This table gives calculated values of the distance to the site's neighbours and change in volume per atom for 6 point defects in crystals that contain tin. All values come from PET-OMAD-S calculations run in UPET 0.3.1.

| crystal | crystal structure | defect | mean distance to neighbours (Å) | change in volume (%) |
|---|---|---|---|---|
| CuAg5Sn2 | Pm | 20% Au, +0.8% biaxial strain in the (001) plane | 2.917 | 0.14 |
| Si6SnC7 | R3m | 4.76% N | 1.940 | −0.29 |
| Si7SnC8 | F-43m | In-doped, cell of 32 atoms | 2.155 | 2.69 |
| Ba5Ga5Sn | P-6m2 | Al-doped, cell of 44 atoms | 3.452 | −0.09 |
| Si3GeSn2 | P3m1 | 12.5% Bi | 2.744 | 1.37 |
| ZnSnSb2 | I-42d | 25% Al | 2.668 | −2.58 |

The change in volume per atom does not follow the distance to the site's neighbours in any clear way here. The change in volume per atom ranges from −2.58 % for ZnSnSb2 with 25% Al to 2.69 % for In-doped Si7SnC8. Averaged over the 3 crystals that contain silicon, the change in volume per atom comes to 1.26 %. The other crystals average −0.84 %.